Lattice parameter c and orbital moment of the most magnetic element of crystals of space group P6_3/mmc

Below are lattice parameter c and orbital moment of the most magnetic element of 8 crystals of space group P6_3/mmc. All values were calculated with PBEsol in the unnamed code.

| crystal | c (Å) | orbital moment of the most magnetic element (μB) |
|---|---|---|
| Mn3Sn | 4.2482 | 0.0220 |
| MnCoGe | 5.0209 | 0.0157 |
| Mn3Si | 4.0426 | 0.0155 |
| MnNiGe | 5.1615 | 0.0140 |
| MnNiSn | 5.3550 | 0.0138 |
| MnNiSi | 5.0442 | 0.0123 |
| MnPtGe | 5.4685 | 0.0090 |
| MnGaNi | 5.0838 | 0.0081 |

Crystals with a larger lattice parameter c mostly have a lower orbital moment of the most magnetic element, with some exceptions. Compare MnNiGe and MnNiSi. MnNiGe has a larger lattice parameter c (5.1615 Å vs 5.0442 Å), but its orbital moment of the most magnetic element is higher: 0.0140 μB vs 0.0123 μB. The same holds for MnNiSn and MnGaNi, with 5.3550 Å and 5.0838 Å for lattice parameter c, and 0.0138 μB and 0.0081 μB for orbital moment of the most magnetic element. So MnNiSn combines the larger lattice parameter c with the higher orbital moment of the most magnetic element. Of all entries, Mn3Sn has the highest orbital moment of the most magnetic element, 0.0220 μB, and MnGaNi the lowest orbital moment of the most magnetic element, 0.0081 μB. Down the group, orbital moment of the most magnetic element does not change in one direction: MnNiSi 0.0123 μB, MnNiGe 0.0140 μB, MnNiSn 0.0138 μB.